Crystals that contain oxygen and their minimum direct gaps

I ran 9 crystals that contain oxygen through the unnamed code at the r2SCAN+rVV10 level. The table gives their minimum direct gaps. Before these runs, the structures were relaxed with a different method, r2SCAN. The mean atomic mass isn't a calculated result. It follows from the formula.

```
crystal     structure  minimum direct gap (eV)  mean atomic mass (u)
Al2GeO4F2        Pnma                     5.19                    25
SrTiO3         P2_1/m                     4.61                    37
KScHf2O6         Amm2                     4.19                    54
LuNbO4           C2/m                     4.03                    55
CdHClO         P6_3mc                     3.06                    41
CsKTl2O2          P-1                     1.75                   102
ScIn2Cu3O6       C2/m                     1.37                    47
Y4PIO4           C2/m                     1.10                    58
Bi4PIO4          C2/m                     0.72                   106
```

- Al2GeO4F2 has the largest minimum direct gap, at 5.19 eV. Bi4PIO4 has the smallest, at 0.72 eV.
- If you sort by mean atomic mass, the minimum direct gap mostly drops as you go. A higher mean atomic mass tends to mean a smaller minimum direct gap.
- The trend breaks for KScHf2O6 and CdHClO. Their mean atomic masses are 54 u and 41 u, their minimum direct gaps 4.19 eV and 3.06 eV. So KScHf2O6 has the higher mean atomic mass but a larger minimum direct gap.